## Crystals of space group R-3 compared by Poisson's ratio and elastic constant C11

The table below lists the calculated Poisson's ratio and elastic constant C11 of 11 crystals of space group R-3. All values were obtained with MACE-MPA-0+D3(BJ) in MACE 0.3.16. Whether each of these crystals can be made is not answered by calculations of this type, and some exist only on paper.

| crystal | Poisson's ratio | C11 (GPa) |
|---|---|---|
| CaPbO3 | 0.322 | 207.75 |
| MgAsSe3 | 0.272 | 71.55 |
| La2TiPbO6 | 0.347 | 232.65 |
| ScAlO3 | 0.289 | 359.59 |
| GeBiTe3 | 0.282 | 60.98 |
| Ca2ScBiO6 | 0.293 | 251.50 |
| NaNbO3 | 0.281 | 180.04 |
| Mg6TeSeO12 | 0.275 | 250.43 |
| ScInO3 | 0.313 | 281.10 |
| Mg3SeO6 | 0.269 | 254.25 |
| GePTe3 | 0.307 | 58.40 |

Among these crystals, La2TiPbO6 has the highest Poisson's ratio (0.347), while Mg3SeO6 has the lowest (0.269). No clear connection between the Poisson's ratio and the elastic constant C11 can be seen in these data.

Crystals that contain selenium, of which there are 3, show a mean Poisson's ratio of 0.272, while the other crystals average 0.304. The Poisson's ratio is almost equal for MgAsSe3 (0.272) and Mg3SeO6 (0.269), whereas the elastic constant C11 is 71.55 GPa for the former and 254.25 GPa for the latter.